**Lattice parameter a and refractive index at 193 nm of crystals of space group Pnma**

For 7 crystals of space group Pnma the table gives lattice parameter a and refractive index at 193 nm. The numbers were calculated with PBEsol, run in VASP. The mean atomic mass column comes from the formula alone, not from the calculations.

```
crystal	a (Å)	mean atomic mass (u)	refractive index at 193 nm
LaLuO3	5.9808	72.4	2.8
IrSi	5.5329	110.2	2.8
LuYO3	5.8296	62.4	2.7
GaIr	6.2837	131.0	2.4
IrGe	5.5543	132.4	2.3
NiGe	5.2977	65.7	1.2
AlInTe2	8.2197	99.3	1.0
```

There is no clear pattern between refractive index at 193 nm and lattice parameter a across these crystals.